The table lists the mean nearest-neighbour distance, density and Young's modulus of 10 crystals that contain oxygen, calculated with SevenNet-0 in SevenNet.

```
crystal           mean nearest-neighbour distance (Å)  density (g/cm³)  Young's modulus (GPa)
Ag6SbAsO8 (P23)                                 2.033              6.5                     29
Be4Te3O (P-43m)                                 1.988              5.2                     58
SiSbAsO7 (P6_3)                                 1.762              3.9                     74
GdYIn2O6 (Cm)                                   2.167              6.4                     74
ZnBe3SeO3 (Pm)                                  1.746              3.9                     91
Na6BiSbO8 (P2)                                  2.168              4.7                     92
BaSrTa2O6 (Amm2)                                2.192              8.1                    139
Lu2AlGaO6 (Cm)                                  1.935              7.5                    146
NbAsO4 (Cmmm)                                   2.042              5.2                    165
MgNb2O6 (Cmmm)                                  1.978              4.7                    185
```

Of all entries, MgNb2O6 reaches the highest Young's modulus (185 GPa) and Ag6SbAsO8 the lowest (29 GPa). In this table, the mean nearest-neighbour distance and the Young's modulus show no clear relation. Averaged over the 3 crystals that contain antimony, the Young's modulus is 65 GPa, against 123 GPa for the rest.